Listed below are 11 crystals of four elements together with their densities of states near the Fermi level, as calculated with r2SCAN in VASP 6.6.1. It should be kept in mind that the mean atomic mass follows from the formula alone and is not a computed result.

<table>
<tr><th>crystal</th><th>structure</th><th>mean atomic mass (u)</th><th>DOS within 0.2 eV of the Fermi level (states/eV per atom)</th></tr>
<tr><td>Mg2Co3Cu3C2</td><td>P-4m2</td><td>44.01</td><td>0.5</td></tr>
<tr><td>Si4Ge3SnC2</td><td>Cm</td><td>47.30</td><td>0.0</td></tr>
<tr><td>ZrTi2WC4</td><td>R-3m</td><td>52.36</td><td>0.2</td></tr>
<tr><td>Sr2TaSnO6</td><td>P4/mmm</td><td>57.09</td><td>0.2</td></tr>
<tr><td>Ba2HfRuO6</td><td>P4/mmm</td><td>65.02</td><td>0.2</td></tr>
<tr><td>TiNb2Cu6Pt</td><td>P4mm</td><td>81.00</td><td>0.8</td></tr>
<tr><td>TaW2MoN4</td><td>P-3m1</td><td>87.58</td><td>0.4</td></tr>
<tr><td>Ga2InB2Sb5</td><td>R3m</td><td>88.47</td><td>0.1</td></tr>
<tr><td>AlPbAsSe</td><td>P4/mmm</td><td>97.02</td><td>0.2</td></tr>
<tr><td>ZrHfPdSi</td><td>Pm</td><td>101.05</td><td>0.7</td></tr>
<tr><td>TaAl2W3Mo2</td><td>C2</td><td>122.29</td><td>0.3</td></tr>
</table>

Knowing the density of states near the Fermi level of a crystal here tells us little about its mean atomic mass, since the two do not appear to be related in any clear way. Of the crystals in the table, TiNb2Cu6Pt has the highest density of states near the Fermi level, at 0.8 states/eV per atom, and Si4Ge3SnC2 the lowest, at 0.0 states/eV per atom.